The table lists 8 crystals of four elements with their maximum atomic spin moment and degree of spin polarisation near the Fermi level. We calculated these values with LDA, using GPAW. Structural relaxation preceded these calculations and used PBE+D3(BJ).

```
crystal,structure,max. spin moment of an atom (μB),degree of spin polarisation (%)
VAgP2Se6,C2,1.76,100
V2SbAsS6,Cm,1.66,95
VSnSeS3,P3m1,1.08,74
VPt2Te2Se4,P-3m1,1.50,70
ZrHfVTe6,P3m1,1.17,36
TaFeP2I2,P-6m2,1.05,20
HfTaVTe6,P3m1,0.90,12
HfTaVSe6,P3m1,0.84,12
```

At 1.76 μB, VAgP2Se6 shows the largest maximum atomic spin moment of the set. HfTaVSe6 shows the smallest, with 0.84 μB. In most cases, the crystals with a larger maximum atomic spin moment also have a higher degree of spin polarisation near the Fermi level. The trend does not hold for VPt2Te2Se4 and VSnSeS3. VPt2Te2Se4 has a maximum atomic spin moment of 1.50 μB, which is larger than the 1.08 μB of VSnSeS3. Its degree of spin polarisation near the Fermi level of 70 % is still lower than the 74 % of VSnSeS3. The 3 crystals that contain tantalum have a mean maximum atomic spin moment of 0.93 μB. The remaining crystals average 1.43 μB.